Crystals that contain indium compared by density of states near the Fermi level, mean nearest-neighbour distance and formation energy

This table contains calculated values of density of states near the Fermi level, mean nearest-neighbour distance and formation energy for 10 crystals that contain indium. All calculations were done in VASP 6.6.1 using PBE.

| crystal | structure | DOS within 0.2 eV of the Fermi level (states/eV per atom) | mean nearest-neighbour distance (Å) | formation energy (eV/atom) |
|---|---|---|---|---|
| Lu2In3Sn3 | Pmm2 | 0.517 | 3.232 | −0.3371 |
| InAg | CsCl type | 0.406 | 3.041 | 0.0401 |
| In2Ag3Sn2 | C2/m | 0.365 | 2.959 | 0.0313 |
| InAlSb2 | Pmm2 | 0.423 | 2.953 | 0.0693 |
| In3Ag2 | P-3m1 | 0.406 | 2.919 | 0.0124 |
| InP | WC type | 0.505 | 2.811 | 0.1698 |
| InAu4Ge | P-6m2 | 0.325 | 2.809 | 0.0048 |
| InCuAgPt | Pmmm | 0.390 | 2.807 | −0.1533 |
| InCu2 | CdI2 type | 0.324 | 2.626 | 0.2310 |
| GaInO2 | Cmmm | 0.054 | 2.018 | −1.2970 |

There is a tendency for the density of states near the Fermi level to be higher in crystals whose mean nearest-neighbour distance is larger. One exception is In2Ag3Sn2. Its mean nearest-neighbour distance is larger than that of InP (2.959 Å against 2.811 Å), but its density of states near the Fermi level, 0.365 states/eV per atom, is lower than that of InP, 0.505 states/eV per atom. The density of states near the Fermi level is highest for Lu2In3Sn3 (0.517 states/eV per atom) and lowest for GaInO2 (0.054 states/eV per atom).